We calculated maximum atomic spin moment, formation energy and band gap on the k-point mesh for 10 crystals of space group Pnma. The method was PBE+U, and the program was VASP. Zero stands for any gap under 0.1 eV.

| crystal | max. spin moment of an atom (μB) | formation energy (eV/atom) | gap on the k-point mesh (eV) |
|---|---|---|---|
| EuZrSe3 | 6.73 | −1.886 | 0.00 |
| TlFeCoO4 | 4.28 | −1.285 | 0.17 |
| EuPdPb | 6.75 | −0.604 | 0.00 |
| CaFe2O4 | 4.26 | −2.212 | 2.11 |
| Na2VO3 | 1.05 | −2.274 | 2.42 |
| EuPdSn | 6.74 | −0.765 | 0.00 |
| LiEuBi | 6.75 | −0.828 | 0.26 |
| LiNiAsO4 | 1.80 | −1.827 | 3.14 |
| EuPt4C | 6.71 | −0.240 | 0.00 |
| EuZnAl | 6.75 | −0.282 | 0.00 |

The band gap on the k-point mesh and the formation energy tend to move in opposite directions. One exception involves LiEuBi and EuZrSe3. Of the two, LiEuBi has the larger band gap on the k-point mesh, 0.26 eV to 0.00 eV. Its formation energy, at −0.828 eV/atom, is higher than the −1.886 eV/atom of EuZrSe3. LiNiAsO4 likewise runs against the tendency when compared with CaFe2O4. The band gap on the k-point mesh of LiNiAsO4 is 3.14 eV, which is larger than the 2.11 eV of CaFe2O4. Its formation energy, however, is −1.827 eV/atom and thus higher than −2.212 eV/atom. The highest formation energy belongs to EuPt4C. The lowest belongs to Na2VO3. The 6 crystals that contain europium have a mean formation energy of −0.767 eV/atom. The others average −1.899 eV/atom.